### Crystals of three elements and their elastic constant C12, elastic constant C33, elastic constant C11 and shear modulus

Below, the table shows the elastic constant C12, elastic constant C33, elastic constant C11 and shear modulus of 7 crystals of three elements, as we calculate them with PET-OMat-S in UPET.

\begin{tabular}{lrrrr}
\hline
crystal & C12 (GPa) & C33 (GPa) & C11 (GPa) & shear modulus (GPa) \\
\hline
Cd2TeS (P3m1) & 33.7 & 71 & 61 & 13.63 \\
Ba3Te2Se (P-6m2) & 20.5 & 61 & 47 & 15.90 \\
CoNi2Cu (P3m1) & 149.4 & 332 & 310 & 75.47 \\
Zn5NiCu4 (P4/mmm) & 74.1 & 129 & 168 & 38.87 \\
In4BSb5 (R3m) & 33.3 & 85 & 61 & 16.99 \\
LiInS2 (R3m) & 29.6 & 45 & 69 & 15.17 \\
NiAgSn (I4/mmm) & 100.4 & 152 & 137 & 35.68 \\
\hline
\end{tabular}

The highest elastic constant C11 we find is that of CoNi2Cu, 310 GPa, and the lowest elastic constant C11 is that of Ba3Te2Se, 47 GPa. As a rule, the table shows a higher elastic constant C12 for crystals whose elastic constant C11 is higher.

The trend breaks for LiInS2 and Cd2TeS. Although the elastic constant C11 of LiInS2 is higher (69 GPa, compared with 61 GPa for Cd2TeS), the elastic constant C12 of LiInS2 is lower (29.6 GPa, compared with 33.7 GPa). The 3 crystals that contain nickel have a mean elastic constant C11 of 205 GPa, while the others average 60 GPa.